### Volume per atom and density for a set of crystals that contain niobium

The 12 crystals that contain niobium in the table are listed with their volume per atom and density. These were obtained from calculations with SevenNet-l3i5+D3(BJ) in SevenNet 0.13.0. The mean atomic mass is not a calculated result. It follows from the formula.

| crystal | structure | mean atomic mass (u) | volume per atom (Å³) | density (g/cm³) |
|---|---|---|---|---|
| Ta6NbSbN8O8 | P1 | 64.2 | 13.661 | 7.8 |
| BaNaHfNbO6 | F-43m | 52.8 | 13.706 | 6.4 |
| NbInO4 | P2/c | 45.3 | 12.394 | 6.1 |
| Li2TaNbO6 | R3 | 38.4 | 10.695 | 6.0 |
| NaSrHfNbO6 | F-43m | 47.8 | 13.367 | 5.9 |
| RbLiTaNbO6 | R3m | 46.2 | 13.174 | 5.8 |
| K2TaNbO6 | Fm-3m | 44.8 | 13.015 | 5.7 |
| ScNbGe2O8 | I-4 | 34.3 | 10.213 | 5.6 |
| NbAlO4 | P-4m2 | 30.6 | 9.971 | 5.1 |
| ScTaNbAlO8 | Cm | 39.5 | 12.969 | 5.1 |
| Sr2ScNbO6 | P4/mmm | 40.9 | 13.534 | 5.0 |
| Sr2ScNbO6 | Amm2 | 40.9 | 13.613 | 5.0 |

The mean atomic mass and the volume per atom tend to rise together. An exception: RbLiTaNbO6, with a higher mean atomic mass than Sr2ScNbO6 (Amm2) (46.2 u against 40.9 u), has a volume per atom of 13.174 Å³, which is smaller than the 13.613 Å³ of Sr2ScNbO6 (Amm2). Another counterexample: the mean atomic mass is higher for NbInO4 (45.3 u) than for Sr2ScNbO6 (P4/mmm) (40.9 u), whereas the volume per atom is smaller for NbInO4 (12.394 Å³) than for Sr2ScNbO6 (P4/mmm) (13.534 Å³). The 3 crystals that contain strontium have a mean volume per atom of 13.505 Å³. The others have a mean of 12.200 Å³.